# Computed volume per atom and formation energy, crystals of space group P6/mmm

For 10 crystals of space group P6/mmm, volume per atom and formation energy were calculated with r2SCAN+SOC, using the unnamed code. The results are collected below.

```
crystal    volume per atom (Å³)  formation energy (eV/atom)
BaSi2                     25.04                      −0.394
ThIr5                     17.62                      −0.473
YIr5                      17.22                      −0.321
Ta4Al3                    16.55                      −0.262
Ti4Al3                    16.17                      −0.409
Al2Mo                     14.96                      −0.174
Al3Mo4                    14.86                      −0.157
ThLaRu6B4                 13.53                      −0.500
ZrB2                      10.28                      −1.068
MoB2                       8.73                      −0.271
```

At −0.157 eV/atom, the formation energy of Al3Mo4 is the highest in the table. At −1.068 eV/atom, that of ZrB2 is the lowest. The table shows no clear relation between volume per atom and formation energy.